# The band gap, volume per atom and extinction coefficient at 193 nm of crystals of three elements

Calculations with BEEF-vdW in VASP give the band gap, volume per atom and extinction coefficient at 193 nm of the 11 crystals of three elements listed below.

| crystal | band gap (eV) | volume per atom (Å³) | extinction coefficient at 193 nm |
|---|---|---|---|
| SrSiO3 (cubic perovskite) | 2.54 | 10.138 | 0.1 |
| ZnCN2 (R-3m) | 2.15 | 11.180 | 1.2 |
| AlAgO2 (R-3m) | 1.47 | 11.531 | 0.8 |
| SrGeO3 (cubic perovskite) | 0.00 | 11.562 | 0.6 |
| Sc2Ge2O7 (C2/m) | 4.26 | 12.966 | 1.0 |
| CdCN2 (R-3m) | 2.34 | 13.988 | 1.0 |
| ScAgO2 (R-3m) | 2.16 | 14.400 | 1.1 |
| Cu4TeSe5 (I4/m) | 0.00 | 19.661 | 1.5 |
| Au4TeSe5 (I4/m) | 0.00 | 22.610 | 1.2 |
| Ag4TeSe5 (I4/m) | 0.00 | 23.218 | 1.2 |
| AgAuBi8 (C222) | 0.00 | 31.992 | 1.8 |

The extinction coefficient at 193 nm ranges from 0.1 for SrSiO3 to 1.8 for AgAuBi8. As a rule, though not without exceptions, a higher extinction coefficient at 193 nm goes with a larger volume per atom in this table. Compare ZnCN2 with CdCN2: a higher extinction coefficient at 193 nm for ZnCN2 (1.2 against 1.0) comes with a smaller volume per atom (11.180 Å³ against 13.988 Å³). For the extinction coefficient at 193 nm, the mean is 0.7 over the 5 crystals that contain oxygen and 1.3 over all others.